# Calculated heat capacity at 300 K, c-axis thermal expansion coefficient at 300 K, transverse speed of sound and Grüneisen parameter for crystals that contain phosphorus

For 9 crystals that contain phosphorus, the heat capacity at 300 K, c-axis thermal expansion coefficient at 300 K, transverse speed of sound and Grüneisen parameter given below were calculated with PBEsol using VASP 6.6.1.

| crystal | structure | isobaric heat capacity at 300 K (J/(K·mol of atoms)) | c-axis thermal expansion coefficient at 300 K (×10⁻⁶/K) | transverse speed of sound (km/s) | Grüneisen parameter at 300 K |
|---|---|---|---|---|---|
| K4HgP2 | R-3m | 24.75 | 9.7 | 1.8 | 1.3 |
| K4CdP2 | R-3m | 24.68 | 9.3 | 2.0 | 1.2 |
| NaZnP | P4/nmm | 23.95 | 21.8 | 2.8 | 1.4 |
| Al2SbP | R-3m | 23.94 | 18.2 | 2.4 | 1.7 |
| SrZn2P2 | P-3m1 | 23.48 | 15.8 | 3.1 | 1.4 |
| Ga2InP3 | P3m1 | 22.20 | 4.3 | 3.1 | 0.6 |
| Ga2BP3 | P3m1 | 20.36 | 3.2 | 4.1 | 0.7 |
| LuScP2O8 | I-4m2 | 16.68 | 5.8 | 3.9 | 0.9 |
| AlBPN | R3m | 15.56 | 2.7 | 6.2 | 0.7 |

The Grüneisen parameter and the c-axis thermal expansion coefficient at 300 K tend to rise together: a larger Grüneisen parameter usually means a larger c-axis thermal expansion coefficient at 300 K. For AlBPN and Ga2InP3, the Grüneisen parameter is 0.7 and 0.6, and the c-axis thermal expansion coefficient at 300 K is 2.7 ×10⁻⁶/K and 4.3 ×10⁻⁶/K. Here the crystal with the larger Grüneisen parameter has the smaller c-axis thermal expansion coefficient at 300 K, against the tendency.